A table of crystals of space group Pm-3m with bulk modulus, maximum zone-centre phonon frequency without LO shift and mean nearest-neighbour distance

This table lists 6 crystals of space group Pm-3m. For each one it gives the bulk modulus, maximum zone-centre phonon frequency without LO shift and mean nearest-neighbour distance. All values were calculated with LDA in SIESTA.

| crystal | bulk modulus (GPa) | max. phonon at Γ, no LO shift (cm⁻¹) | mean nearest-neighbour distance (Å) |
|---|---|---|---|
| Hf3AlC | 169.02 | 652.98 | 2.373 |
| Ca3SnO | 68.99 | 334.22 | 2.550 |
| Ca3SeC | 53.13 | 393.32 | 2.611 |
| Ca3SnS | 47.23 | 397.68 | 2.800 |
| ScGe4Sn3 | 70.04 | 213.27 | 2.826 |
| Ca3SnSe | 42.69 | 342.19 | 2.879 |

Which crystal has the largest mean nearest-neighbour distance? That's Ca3SnSe, at 2.879 Å. The smallest belongs to Hf3AlC, at 2.373 Å. The bulk modulus and the mean nearest-neighbour distance mostly pull in opposite directions. The crystals with the higher bulk modulus tend to have the smaller mean nearest-neighbour distance. The trend isn't perfect. Compare ScGe4Sn3 with Ca3SeC. Bulk modulus: 70.04 GPa and 53.13 GPa. Mean nearest-neighbour distance: 2.826 Å and 2.611 Å. So ScGe4Sn3 has the higher bulk modulus, but its mean nearest-neighbour distance is larger. Follow one element down its group: Ca3SnO 2.550 Å, Ca3SnS 2.800 Å, Ca3SnSe 2.879 Å. The mean nearest-neighbour distance increases at every step.